### Distance to the site's neighbours and maximum gap near the Fermi level of point defects in crystals that contain selenium

We calculated the distance to the site's neighbours and maximum gap near the Fermi level of 8 point defects in crystals that contain selenium with LAK, running the calculations in VASP. The table gathers the results.

```
crystal       crystal structure                             defect  mean distance to neighbours (Å)  max. gap near the Fermi level (eV)
ZrPtSe2S2                     –                       25% I, sheet                           3.2209                               0.331
PbSe                  rock salt                           12.5% Bi                           3.0940                               0.785
Bi2Sb2Te4SeS                  –  Pb-doped, sheet, cell of 20 atoms                           3.2541                               1.034
Li4PbSe2I2               P4/mmm                              25% S                           2.6214                               1.042
Pb6SeS5                    C2/m                           16.7% Bi                           2.9843                               1.214
ZnCd2SeS2                  Imm2                             25% In                           2.6447                               1.235
Cd4Se3S                   P-43m         Br-doped, cell of 32 atoms                           2.9688                               1.280
WSeS                          –                      25% As, sheet                           2.5656                               1.498
```

For maximum gap near the Fermi level, the table runs from 0.331 eV for ZrPtSe2S2 with 25% I up to 1.498 eV for WSeS with 25% As. There is a tendency here, though not a strict law. A larger distance to the site's neighbours generally goes with a smaller maximum gap near the Fermi level. Not every pair follows this rule. Br-doped Cd4Se3S has a larger distance to the site's neighbours than Li4PbSe2I2 with 25% S (2.9688 Å against 2.6214 Å), yet its maximum gap near the Fermi level is larger: 1.280 eV against 1.042 eV.